### Results for point defects in crystals that contain chlorine: distance to the site's neighbours, gap between filled and empty levels and maximum atomic spin moment

For 11 point defects in crystals that contain chlorine, I calculated the distance to the site's neighbours, gap between filled and empty levels and maximum atomic spin moment with PBEsol in VASP, and the results are in the table below.

\begin{tabular}{lrrrrr}
\hline
crystal & crystal structure & defect & mean distance to neighbours (Å) & gap between filled and empty levels (eV) & max. spin moment of an atom (μB) \\
\hline
KClO3 & R3m & Sr-doped, cell of 35 atoms & 2.6968 & 0.00 & 0.07 \\
CsClO3 & P2\_1/m & 25\% Se & 1.6775 & 0.73 & 0.20 \\
LiAgCl2 & R3m & Te-doped, cell of 28 atoms & 2.7388 & 0.00 & 0.34 \\
BaCSNCl & P2\_1/m & 12.5\% As & 1.6963 & 0.71 & 0.35 \\
PbCl2 & Pnma & In-doped, cell of 24 atoms & 2.8815 & 0.21 & 0.39 \\
Na2HCl & R-3m & Te-doped, −0.8\% biaxial strain in the (0001) plane, cell of 28 atoms & 2.9767 & 0.00 & 0.40 \\
K6BrCl5 & C2/m & 10\% S & 3.1790 & 0.00 & 0.49 \\
CaCl2 & Pnnm & 6.25\% S & 2.7789 & 0.82 & 0.50 \\
BaCl2 & fluorite & Y-doped, cell of 24 atoms & 2.9187 & 0.00 & 0.57 \\
CsRbLiInCl6 & F-43m & Ti-doped, cell of 40 atoms & 2.4162 & 0.00 & 0.85 \\
Cs2MnCl4 & I4/mmm & Fe-doped, cell of 28 atoms & 2.4699 & 0.22 & 4.33 \\
\hline
\end{tabular}

For these crystals, the distance to the site's neighbours does not follow the maximum atomic spin moment in any obvious way. The largest maximum atomic spin moment belongs to Fe-doped Cs2MnCl4 (4.33 μB), while Sr-doped KClO3 has the smallest (0.07 μB).